## A table of formation energy, volume per atom and maximum atomic spin moment for crystals of space group Pm-3m

The 15 crystals of space group Pm-3m in the table were treated with r2SCAN in VASP 6.6.1, and their formation energy, volume per atom and maximum atomic spin moment are given as calculated.

```
crystal,formation energy (eV/atom),volume per atom (Å³),max. spin moment of an atom (μB)
Sm3InN,-0.9686,25.03,5.3
Gd3InN,-1.0917,23.18,6.9
Sc3MnS4,-1.8522,17.64,4.2
ScMn3S4,-1.3301,17.59,4.4
Mn4Co8Pb3Sb,0.0688,13.82,3.7
Mn4Co8PbSb3,-0.1210,13.46,3.6
Mn3AlC,-0.2122,12.42,3.2
MnAlCo2,-0.3445,11.52,3.2
CdCo3N,0.0332,11.21,1.3
AlFe3C,-0.0066,10.92,2.1
MgFe3O4,-1.6726,9.65,3.7
Ti3VN4,-1.8013,9.43,1.6
Mg3FeO4,-2.5514,9.41,3.6
Ti3CrN4,-1.6702,9.41,2.7
TiCr3N4,-1.0948,9.21,2.8
```

- The maximum atomic spin moment ranges from 1.3 μB for CdCo3N to 6.9 μB for Gd3InN.
- Ordered by maximum atomic spin moment, the crystals fall roughly into the same order of volume per atom.
- Compared with CdCo3N, Mg3FeO4 has a larger maximum atomic spin moment (3.6 μB against 1.3 μB) but a smaller volume per atom (9.41 Å³ against 11.21 Å³), contrary to the trend.
- A mean maximum atomic spin moment of 2.4 μB is found for the 3 crystals that contain titanium, compared with 3.8 μB for all others.